The following data cover 20 crystals of space group Pmn2_1. Their band gap and volume per atom were calculated with PBE+D3(BJ), using CP2K.

```
crystal     band gap (eV)  volume per atom (Å³)
MgZnO2               1.72                  12.2
CaPbH4               0.00                  12.8
LiAgF2               1.14                  13.1
Al2PN                0.30                  14.5
CuSbCl2F2            0.80                  17.6
Si2SnC               0.44                  17.8
Cu3AsS4              0.00                  18.1
CuSbBr2F2            0.78                  19.5
In2PN                0.00                  20.3
CuAgAs2S2            0.00                  21.1
Zn2SeS               1.53                  21.1
Al2AsP               1.43                  21.5
CuAgAs2Se2           0.00                  23.4
Zn2TeSe              0.84                  25.7
CuAgAs2Te2           0.00                  26.7
Cd2SeS               0.73                  27.2
In2AsP               0.00                  27.3
Bi2S2ICl             1.64                  27.8
GaAgTe2              0.00                  31.0
Sb2TeSI2             0.92                  32.2
```

Taking the 3 crystals that contain zinc separately gives a mean band gap of 1.36 eV, while the remaining crystals average 0.48 eV. In this table the band gap and the volume per atom show no clear relation.

Measured band gaps are usually larger than those calculated with PBE+D3(BJ).